### Table of lattice parameter a, phonon-limited resistivity at 300 K, product of resistivity and mean free path and Fermi velocity for crystals of space group F-43m that contain iridium

The table lists lattice parameter a, phonon-limited resistivity at 300 K, product of resistivity and mean free path and Fermi velocity for 6 crystals of space group F-43m that contain iridium, calculated at the r2SCAN level with the unnamed code. Some of these crystals exist only on paper. Calculations of this kind leave open whether they can be made.

```json
[
  {"crystal": "TiTaIrMo", "a (Å)": 6.3059, "resistivity from phonons at 300 K (μΩ cm)": 11.1, "resistivity × mean free path (×10⁻¹⁶ Ω m²)": 21.23, "mean Fermi velocity (×10⁵ m/s)": 4.77},
  {"crystal": "ZrTiIrMo", "a (Å)": 6.4120, "resistivity from phonons at 300 K (μΩ cm)": 23.5, "resistivity × mean free path (×10⁻¹⁶ Ω m²)": 8.84, "mean Fermi velocity (×10⁵ m/s)": 3.78},
  {"crystal": "TiIrWMo", "a (Å)": 6.2447, "resistivity from phonons at 300 K (μΩ cm)": 48.7, "resistivity × mean free path (×10⁻¹⁶ Ω m²)": 11.50, "mean Fermi velocity (×10⁵ m/s)": 3.76},
  {"crystal": "TiVIrMo", "a (Å)": 6.1336, "resistivity from phonons at 300 K (μΩ cm)": 18.7, "resistivity × mean free path (×10⁻¹⁶ Ω m²)": 27.97, "mean Fermi velocity (×10⁵ m/s)": 3.53},
  {"crystal": "TiAlIrW", "a (Å)": 6.1777, "resistivity from phonons at 300 K (μΩ cm)": 36.1, "resistivity × mean free path (×10⁻¹⁶ Ω m²)": 8.00, "mean Fermi velocity (×10⁵ m/s)": 3.21},
  {"crystal": "TiAlCuIr", "a (Å)": 6.0610, "resistivity from phonons at 300 K (μΩ cm)": 62.5, "resistivity × mean free path (×10⁻¹⁶ Ω m²)": 10.62, "mean Fermi velocity (×10⁵ m/s)": 2.98}
]
```

The Fermi velocity tends to follow the lattice parameter a: a larger lattice parameter a usually comes with a higher Fermi velocity. Compare ZrTiIrMo with TiTaIrMo: the lattice parameter a is 6.4120 Å against 6.3059 Å, while the Fermi velocity is 3.78 ×10⁵ m/s against 4.77 ×10⁵ m/s, so the Fermi velocity of ZrTiIrMo is lower despite its larger lattice parameter a.